**Crystals of space group Cmmm that contain oxygen and their calculated band gaps**

For 10 crystals of space group Cmmm that contain oxygen, the band gaps were calculated with revTPSS, using VASP, and the results are collected in the table. All calculations start from structures that were relaxed earlier with PBE. Mean atomic masses were worked out from the formulas and do not depend on the method of calculation.

| crystal | band gap (eV) | mean atomic mass (u) |
|---|---|---|
| VIr3O8 | 0.0 | 62.97 |
| La2YTaO7 | 3.3 | 59.97 |
| W2MoO9 | 0.2 | 50.64 |
| W2SO9 | 0.0 | 45.31 |
| GeSnO4 | 0.8 | 42.56 |
| SiGe3O8 | 2.0 | 31.16 |
| TiVO4 | 0.0 | 27.13 |
| V2O5 | 0.0 | 25.98 |
| Si3GeO8 | 3.8 | 23.74 |
| TiSiO4 | 1.2 | 23.32 |

For the 3 crystals that contain silicon, the band gap averages 2.3 eV. The others average 0.6 eV. The band gap and the mean atomic mass show no clear relation in this table.